# Calculated density of states near the Fermi level and defect formation energy for point defects in crystals that contain ruthenium

The table below gives the density of states near the Fermi level and defect formation energy of 16 point defects in crystals that contain ruthenium, as calculated with PBEsol in GPAW.

```
crystal      crystal structure                                                                        defect  DOS within 0.4 eV of the Fermi level (states/eV per atom)  defect formation energy (eV)
IrRu                   WC type                                              H interstitial, cell of 37 atoms                                                       0.93                         0.573
GaRu                    P4/mmm  Ru-on-Ga antisite, −1.5% biaxial strain in the (001) plane, cell of 32 atoms                                                       0.89                         2.438
Ti2TaNbRu4                R-3m             Nb-on-Ru antisite (next to 1 Nb, 3 Ta and 4 Ti), cell of 32 atoms                                                       0.78                        -0.073
YRu3B2                  P6/mmm                                                   Y vacancy, cell of 35 atoms                                                       0.77                         4.459
Al4Ir2Ru2Mo               P3m1                   Ru-on-Ir antisite (next to 7 Al and 1 Ru), cell of 36 atoms                                                       0.74                         1.152
Al6CuRu5                  Cmmm                          Al vacancy (next to 6 Al and 8 Ru), cell of 23 atoms                                                       0.67                         4.568
IrRu2WO8                  Cmmm                            O vacancy (next to 2 Ru and 1 W), cell of 23 atoms                                                       0.65                         4.339
AlRu                 CsCl type                                              B interstitial, cell of 33 atoms                                                       0.60                         1.014
TiNbRu2                 P4/mmm                                                  Ti vacancy, cell of 31 atoms                                                       0.59                         2.088
Al2CoRu                 P4/mmm                                           Ru-on-Co antisite, cell of 32 atoms                                                       0.57                        -0.007
Al2NiRu                 P4/mmm                                           Ni-on-Al antisite, cell of 32 atoms                                                       0.46                         1.681
Al4CuRu                   R-3m                                           Ru-on-Cu antisite, cell of 24 atoms                                                       0.45                        -0.096
Al2Ru                   P4/mmm                                                  Al vacancy, cell of 23 atoms                                                       0.45                         2.349
TiRu                 CsCl type                                                  Ti vacancy, cell of 31 atoms                                                       0.39                         4.052
Al6Cu2Ru                 P-3m1                                                  Cu vacancy, cell of 35 atoms                                                       0.36                         0.934
RuSi                 CsCl type                                           Si-on-Ru antisite, cell of 32 atoms                                                       0.26                         2.632
```

When the crystals are compared by defect formation energy and by density of states near the Fermi level, no clear connection between the two is found.

Neutral defects were assumed throughout, with energies referred to exchange of atoms with the pure elements.